## Results for crystals that contain hydrogen: density and volume per atom

The following table gives 9 crystals that contain hydrogen together with their density and volume per atom, as obtained from PBE calculations run in VASP. The mean atomic mass in the table is not a calculated result. It follows directly from the chemical formula.

| crystal | density (g/cm³) | volume per atom (Å³) | mean atomic mass (u) |
|---|---|---|---|
| MoH3 (R-3c) | 6.2 | 6.60 | 25 |
| RuH4Cl (P4/mmm) | 4.2 | 9.32 | 23 |
| Nb2H3 (R-3m) | 5.8 | 10.75 | 38 |
| DyAgH2 (I4_1/amd) | 8.6 | 13.10 | 68 |
| NaH (Cmcm) | 1.3 | 15.85 | 12 |
| Sc2H (Pmna) | 2.9 | 17.27 | 30 |
| Ca2Te2H5 (P4/mmm) | 3.3 | 19.08 | 38 |
| Na2H (Fmmm) | 1.1 | 22.65 | 16 |
| HBr (Fmmm) | 2.6 | 26.14 | 40 |

If you sort the table by volume per atom, you will find that a larger volume per atom generally means a lower density. One exception is worth pointing out: DyAgH2 has a larger volume per atom than RuH4Cl (13.10 Å³ against 9.32 Å³), but its density is higher, 8.6 g/cm³ compared with 4.2 g/cm³.

DyAgH2 has the larger volume per atom, yet it is denser than RuH4Cl. The reason lies in the mass: the atoms of DyAgH2 weigh 68 u on average, those of RuH4Cl only 23 u. Since density is mean atomic mass over volume per atom, this difference in mass decides the comparison. Of all the crystals in the table, HBr has the largest volume per atom, at 26.14 Å³, and MoH3 the smallest volume per atom, at 6.60 Å³.